# Films with (10-10) faces: band gap, ionisation energy and mean nearest-neighbour distance

The table below gives the band gap, ionisation energy and mean nearest-neighbour distance of 10 films with (10-10) faces, which I calculated with r2SCAN in GPAW.

| crystal | crystal structure | film | band gap (eV) | ionisation energy (eV) | mean nearest-neighbour distance (Å) |
|---|---|---|---|---|---|
| SiO2(10-10) | R32 | 4.6 Å | 4.5 | 7.418 | 1.61 |
| MgS(10-10) | wurtzite | 10.5 Å | 3.8 | 6.578 | 2.39 |
| MgTe(10-10) | wurtzite | 11.9 Å | 3.1 | 6.072 | 2.74 |
| ZnSe(10-10) | wurtzite | 6.9 Å | 2.4 | 5.929 | 2.37 |
| AlP(10-10) | wurtzite | 13.4 Å | 2.1 | 5.910 | 2.33 |
| AlAs(10-10) | wurtzite | 14.0 Å | 1.8 | 5.587 | 2.43 |
| GaAs(10-10) | wurtzite | 6.9 Å | 1.5 | 5.246 | 2.41 |
| ZnO(10-10) | wurtzite | 8.5 Å | 1.4 | 5.862 | 1.90 |
| CdS(10-10) | NiAs type | 9.9 Å | 1.1 | 5.949 | 2.68 |
| InN(10-10) | wurtzite | 6.1 Å | 0.8 | 5.257 | 2.07 |

On the whole, the band gap rises with the ionisation energy, though not for every pair. The tendency does not hold for CdS(10-10) and AlAs(10-10). Although CdS(10-10) has the higher ionisation energy, 5.949 eV compared with 5.587 eV, its band gap of 1.1 eV is smaller than the 1.8 eV of AlAs(10-10).